The table lists the band gap and surface energy of 12 films with (0001) faces that contain oxygen. All values were calculated with PBEsol in Quantum ESPRESSO 7.5.

```
crystal        crystal structure    film  band gap (eV)  surface energy (J/m²)
LiNbO3(0001)                 R-3  18.9 Å            4.0                    0.3
ZnSnO3(0001)                 R-3   9.4 Å            2.1                    0.5
Cu3AuO2(0001)               R-3m   8.7 Å            0.3                    0.5
Sc2O3(0001)                P-3m1  11.1 Å            3.9                    0.6
TiZnO3(0001)                 R-3  13.8 Å            3.1                    0.6
Mo2As2O(0001)               R-3m  12.6 Å            0.0                    0.8
SnO2(0001)                P3_121   6.3 Å            1.4                    0.9
MgGeO3(0001)                 R-3  18.3 Å            3.8                    1.0
In2O3(0001)                 R-3c  14.6 Å            1.2                    1.2
AlGaO3(0001)                 R-3   4.4 Å            2.9                    1.2
Ga3NO3(0001)              P6_3/m   4.7 Å            0.8                    1.2
Y2O3(0001)                  R-3c  14.9 Å            2.3                    1.5
```

At the two ends of the range of surface energy stood Y2O3(0001) with 1.5 J/m² and LiNbO3(0001) with 0.3 J/m². Across these crystals, the band gap and the surface energy varied without any clear relation to each other.